**Calculated values for molybdenum-doped crystals: change in volume per atom, distance to the site's neighbours and substitution energy**

Collected below are the change in volume per atom, distance to the site's neighbours and substitution energy of 6 molybdenum-doped crystals, obtained from PBE+D3(BJ) calculations carried out with the unnamed code.

| crystal | crystal structure | defect | change in volume (%) | mean distance to neighbours (Å) | substitution energy (eV) |
|---|---|---|---|---|---|
| NbSbS4 | P-6m2 | Mo-doped, cell of 24 atoms | -0.36 | 2.4502 | 0.831 |
| LuNbSe4 | P-6m2 | Mo-doped, −1% biaxial strain in the (0001) plane, cell of 24 atoms | -0.46 | 2.5708 | 0.715 |
| TaNbW2S8 | Cm | Mo-doped, cell of 24 atoms | -0.06 | 2.4205 | -0.170 |
| WS2 | R3m | Mo-doped, cell of 48 atoms | -0.07 | 2.4064 | -0.187 |
| W2Se3S | P3m1 | Mo-doped, cell of 24 atoms | -0.05 | 2.4760 | -0.286 |
| WTeSe | P6_3mc | Mo-doped, −1.5% biaxial strain in the (0001) plane, cell of 24 atoms | -0.05 | 2.6189 | -0.502 |

Where the change in volume per atom is larger, the substitution energy is usually lower. Counter to this trend, the change in volume per atom of Mo-doped NbSbS4 (-0.36 %) is larger than that of Mo-doped LuNbSe4 (-0.46 %), and yet the substitution energy of Mo-doped NbSbS4 (0.831 eV) is higher than that of Mo-doped LuNbSe4 (0.715 eV). A mean substitution energy of 0.459 eV holds for the 3 crystals that contain niobium, and one of -0.325 eV for all other entries. At the upper end of the substitution energy values stands Mo-doped NbSbS4 with 0.831 eV. The lower end is held by Mo-doped WTeSe, with -0.502 eV. All defects considered here are neutral. Their energies are given for atoms exchanged with the pure elements.